# Computed maximum zone-centre phonon frequency without LO shift and mean nearest-neighbour distance across crystals that contain cadmium

The following table gathers 14 crystals that contain cadmium, together with their maximum zone-centre phonon frequency without LO shift and mean nearest-neighbour distance as calculated at the PBE+D3(BJ) level in GPAW.

| crystal | max. phonon at Γ, no LO shift (cm⁻¹) | mean nearest-neighbour distance (Å) |
|---|---|---|
| CdAg (CsCl type) | 141 | 2.874 |
| CdTe (wurtzite) | 146 | 2.812 |
| ZnCd2I6 (P-3m1) | 162 | 2.947 |
| Cd2TeSe (P3m1) | 176 | 2.688 |
| CaCdI4 (C2/m) | 201 | 3.034 |
| Cd2AsI (R3m) | 209 | 2.674 |
| CdCl2 (R-3m) | 225 | 2.648 |
| ZnCdCl4 (C2/m) | 241 | 2.507 |
| ZnCdAsI (R3m) | 257 | 2.538 |
| CdHgCl4 (P-4m2) | 263 | 2.535 |
| MgCdCl4 (C2/m) | 297 | 2.538 |
| Cd2PI (R3m) | 299 | 2.600 |
| Li3Cd (Fm-3m) | 377 | 2.792 |
| CdO (wurtzite) | 431 | 2.198 |

Crystals with a larger mean nearest-neighbour distance tend to have a lower maximum zone-centre phonon frequency without LO shift. Contrary to this tendency, Li3Cd has a larger mean nearest-neighbour distance than ZnCdCl4 (2.792 Å against 2.507 Å), while its maximum zone-centre phonon frequency without LO shift is higher (377 cm⁻¹ against 241 cm⁻¹).